### Comparing point defects in crystals that contain oxygen by maximum gap near the Fermi level and maximum atomic spin moment

Below you will find 12 point defects in crystals that contain oxygen. Their maximum gap near the Fermi level and maximum atomic spin moment were calculated with PBEsol, and GPAW 26.7.0 was the program used.

```
crystal	crystal structure	defect	max. gap near the Fermi level (eV)	max. spin moment of an atom (μB)
Si2N2O	Cmc2_1	16.7% P	3.19	0.3
GeO2	P4_12_12	F interstitial, cell of 25 atoms	2.57	0.4
ZnGeO3	R-3	Zn vacancy, cell of 39 atoms	2.54	0.1
Y2TeO6	R-3	Y vacancy, cell of 35 atoms	2.51	0.3
YNbO4	P2/c	Mo-doped, cell of 24 atoms	2.44	0.7
YNbGe2O8	I-4	Ge vacancy (site 2 of 2), cell of 23 atoms	2.22	0.4
Al2SiO5	Pnma	Sn-doped, cell of 32 atoms	2.15	0.2
Mg3CdO4	Amm2	Ag-doped, cell of 32 atoms	1.08	0.4
FePO4	P2_1/c	Sn-doped, cell of 24 atoms	0.96	3.8
NaRhO2	R-3m	Ru-doped, +0.75% biaxial strain in the (0001) plane, cell of 28 atoms	0.67	0.6
TiMnO3	R-3	Mn vacancy, cell of 39 atoms	0.60	4.2
Cu2O	Pn-3m	Mn-doped, cell of 24 atoms	0.27	3.7
```

As a general pattern, the maximum atomic spin moment tends to be smaller where the maximum gap near the Fermi level is larger. Some crystals may not follow it. Not every pair follows it. Compare the F interstitial in GeO2 and Sn-doped Al2SiO5: the maximum gap near the Fermi level of the F interstitial in GeO2 is 2.57 eV, that of Sn-doped Al2SiO5 is 2.15 eV, but for the maximum atomic spin moment we find 0.4 μB for the F interstitial in GeO2 and 0.2 μB for Sn-doped Al2SiO5, so the maximum atomic spin moment of the F interstitial in GeO2 is larger. A quick scan shows that the maximum atomic spin moment ranges from 0.1 μB for the Zn vacancy in ZnGeO3 up to 4.2 μB for the Mn vacancy in TiMnO3.